# Calculated density, maximum zone-centre phonon frequency without LO shift and formation energy for crystals that contain tungsten

For 8 crystals that contain tungsten, the density, maximum zone-centre phonon frequency without LO shift and formation energy were calculated at the PBEsol level using the unnamed code. The results are collected in the following table. Note on the columns: the mean atomic mass is obtained from the formula, not from the calculations.

| crystal | structure | mean atomic mass (u) | density (g/cm³) | max. phonon at Γ, no LO shift (cm⁻¹) | formation energy (eV/atom) |
|---|---|---|---|---|---|
| TaNbW2 | P2/m | 160.38 | 16.18 | 248.14 | -0.06 |
| TaAlW | P-6m2 | 130.59 | 13.13 | 247.53 | 0.22 |
| TaAlWMo | F-43m | 121.93 | 12.83 | 320.01 | 0.08 |
| WAs2 | P6_222 | 111.23 | 11.60 | 236.62 | 0.31 |
| Hf3WO8 | Immm | 70.61 | 9.63 | 759.38 | -2.99 |
| WSnO5 | Pm | 54.65 | 6.69 | 876.93 | -1.83 |
| WMoSi2C4 | P3m1 | 48.00 | 7.01 | 816.69 | 0.19 |
| VRu2WO8 | Cmmm | 47.08 | 7.59 | 744.99 | -1.69 |

The highest maximum zone-centre phonon frequency without LO shift in the table belongs to WSnO5, with 876.93 cm⁻¹. The lowest belongs to WAs2, with 236.62 cm⁻¹. Crystals with a higher maximum zone-centre phonon frequency without LO shift tend to have a lower density. An exception: TaNbW2 has a higher maximum zone-centre phonon frequency without LO shift than WAs2 (248.14 cm⁻¹ and 236.62 cm⁻¹), but the density of TaNbW2, 16.18 g/cm³, is higher than that of WAs2, 11.60 g/cm³. For the 3 entries that contain oxygen, the maximum zone-centre phonon frequency without LO shift averages 793.77 cm⁻¹. For all other entries it averages 373.80 cm⁻¹.